**Sheets that contain selenium: band gap and ionisation energy**

Here is a table of 12 sheets that contain selenium with their band gap and ionisation energy, all calculated with PBE+D4 in VASP. All structures used here come from an earlier relaxation with PBE+D3(BJ).

```
crystal               form  band gap (eV)  ionisation energy (eV)
Bi4Te3Se3         2 layers          0.536                    5.24
As2Se3            4 layers          0.630                    5.10
Sb2Se3            2 layers          0.734                    4.95
BiSb3Te4Se2   single layer          0.700                    4.99
In2SeS            2 layers          1.263                    5.75
BiSbSe2I2         2 layers          1.401                    5.69
In3Se2S           2 layers          1.191                    5.77
Bi2Sb2Te3Se3  single layer          0.716                    5.24
Ga2TeSe           4 layers          0.650                    4.71
GaSe          single layer          2.031                    5.85
Ga2SeS            2 layers          1.751                    5.69
Bi2Te2Se          3 layers          0.373                    5.00
```

Crystals with a larger band gap tend to have a higher ionisation energy as well, though this is a tendency rather than a strict rule. An example that does not fit is Sb2Se3 against Bi4Te3Se3: 0.734 eV against 0.536 eV in band gap, but 4.95 eV against 5.24 eV in ionisation energy, so the ionisation energy of Sb2Se3 is lower. Averaged over the 5 entries that contain tellurium, the band gap is 0.595 eV, compared with 1.286 eV for the remaining ones. The band gap is largest for GaSe, with 2.031 eV, and smallest for Bi2Te2Se, with 0.373 eV.